Ionisation energy, band gap and mean nearest-neighbour distance of films that contain oxygen

The ionisation energy, band gap and mean nearest-neighbour distance of 8 films that contain oxygen, calculated at the PBEsol+D3(BJ) level with SIESTA, are listed in the table.

```
crystal          crystal structure                   film  ionisation energy (eV)  band gap (eV)  mean nearest-neighbour distance (Å)
ZnO(001)                 rock salt                 10.7 Å                    4.85           1.09                                 2.11
La3Ga3S2O7(100)                  –  8 Å, S at the surface                    6.35           1.56                                 2.09
Mg4ZnO5(001)                  Immm                 14.8 Å                    4.30           1.86                                 2.06
MgO(110)                 rock salt                  7.5 Å                    4.33           1.90                                 2.04
ZnCdO2(100)                 Pmn2_1                  8.5 Å                    5.62           0.84                                 1.99
MgZnO2(11-20)                 P3m1                  6.5 Å                    5.66           2.32                                 1.92
Si3GeO8(010)                  Cmmm                  9.1 Å                    7.54           1.90                                 1.76
KClO3(010)                  P2_1/m                  8.4 Å                    6.67           4.58                                 1.75
```

A broad inverse correlation between band gap and mean nearest-neighbour distance is observed, with a larger band gap mostly going together with a smaller mean nearest-neighbour distance. An exception is provided by La3Ga3S2O7(100) and ZnCdO2(100): La3Ga3S2O7(100) has the larger band gap (1.56 eV against 0.84 eV), yet its mean nearest-neighbour distance is larger (2.09 Å against 1.99 Å).